# Carbon vacancies: defect formation energy and outward shift of the neighbours

Here we collect calculated defect formation energy and outward shift of the neighbours for 9 carbon vacancies. The calculations used PET-OMat-S+D3(BJ) and were run in UPET.

```
crystal,crystal structure,defect,defect formation energy (eV),mean outward shift of neighbours (Å)
SiSnC2,P3m1,"C vacancy (site 1 of 6), cell of 35 atoms",0.58,-0.06
Si4PbC5,I-4,"C vacancy (4-fold site), cell of 29 atoms",3.73,0.05
Ga2CS,Cm,"C vacancy, +3.6% biaxial strain in the (10-10) plane, cell of 31 atoms",0.39,0.11
Si7SnC8,Pm,"C vacancy (site 6 of 8), cell of 31 atoms",3.65,0.02
GeSiC2,P-4m2,"C vacancy, cell of 31 atoms",2.96,-0.01
SrC2,I4/mmm,"C vacancy, cell of 47 atoms",3.15,-0.42
Si5SnC6,P3m1,"C vacancy (site 4 of 6), cell of 47 atoms",3.35,0.05
Si4SnC5,R3m,"C vacancy (site 2 of 5), cell of 39 atoms",-0.50,-0.04
CaC2,I4/mmm,"C vacancy, cell of 47 atoms",3.00,-0.43
```

Of all the crystals listed, the C vacancy in Ga2CS has the largest outward shift of the neighbours, at 0.11 Å. The smallest value belongs to the C vacancy in CaC2, at -0.43 Å. The outward shift of the neighbours and the defect formation energy do not appear to be related in any clear way for these crystals. The 6 crystals that contain silicon have a mean outward shift of the neighbours of 0.00 Å, compared with -0.25 Å for the others. The defect energies given here are for neutral defects, with atoms exchanged with the pure elements.